The table below gives the ionisation energy, band gap and electron affinity of 8 films with (110) faces, all calculated with PBEsol in VASP. The crystal structures had been relaxed with LDA before these calculations.

| crystal | crystal structure | film | ionisation energy (eV) | band gap (eV) | electron affinity (eV) |
|---|---|---|---|---|---|
| ZnGeAs2(110) | – | 8 Å, As at the surface | 4.90 | 0.3 | 4.6 |
| ZrO2(110) | I4_1/amd | 7.0 Å | 5.83 | 3.3 | 2.5 |
| TiO2(110) | rutile | 9.6 Å | 7.42 | 1.4 | 6.0 |
| GaAs(110) | Pa-3 | 12.2 Å | 4.60 | 0.2 | 4.4 |
| SrF2(110) | fluorite | 6.0 Å | 6.24 | 5.4 | 0.9 |
| AlAgTe2(110) | I-42d | 13.2 Å | 5.34 | 1.4 | 3.9 |
| RbKCl2(110) | P4/mmm | 9.4 Å | 6.06 | 5.0 | 1.1 |
| Zn2Ge2As3P(110) | – | 8 Å, P at the surface | 5.04 | 0.4 | 4.6 |

Of the crystals in the table, TiO2(110) has the highest ionisation energy, 7.42 eV, and GaAs(110) the lowest ionisation energy, 4.60 eV. Crystals with a higher ionisation energy mostly have a larger band gap as well, though not without exceptions. Compare TiO2(110) with RbKCl2(110): ionisation energy 7.42 eV against 6.06 eV, band gap 1.4 eV against 5.0 eV. The ionisation energy of TiO2(110) is higher, and still its band gap is smaller. The 3 crystals that contain arsenic have a mean ionisation energy of 4.85 eV. For the others the mean is 6.18 eV.